### Table of basal-plane Drude plasma energy and minimum optical phonon frequency for crystals of space group P4/mmm

Listed below are 8 crystals of space group P4/mmm with their basal-plane Drude plasma energy and minimum optical phonon frequency. All values were computed with PBE using VASP.

```
crystal,basal-plane Drude plasma energy (eV),min. optical phonon at Γ (cm⁻¹)
ZrCrN2,6.1,162.53
HfTaC2,6.3,157.72
NbAlRu2,4.3,151.94
CoPt,7.1,150.24
TiTaAl2,5.0,128.62
Al3Ni2Rh,5.7,122.69
Co2AgIr,6.0,95.07
In3Ag,8.5,16.81
```

- No trend linking basal-plane Drude plasma energy to minimum optical phonon frequency is evident in the data.
- ZrCrN2 has the highest minimum optical phonon frequency in the table, 162.53 cm⁻¹. The lowest is that of In3Ag, 16.81 cm⁻¹.
- ZrCrN2 (basal-plane Drude plasma energy 6.1 eV) and Co2AgIr (basal-plane Drude plasma energy 6.0 eV) are nearly equal in basal-plane Drude plasma energy but not in minimum optical phonon frequency, which is 162.53 cm⁻¹ for ZrCrN2 and 95.07 cm⁻¹ for Co2AgIr.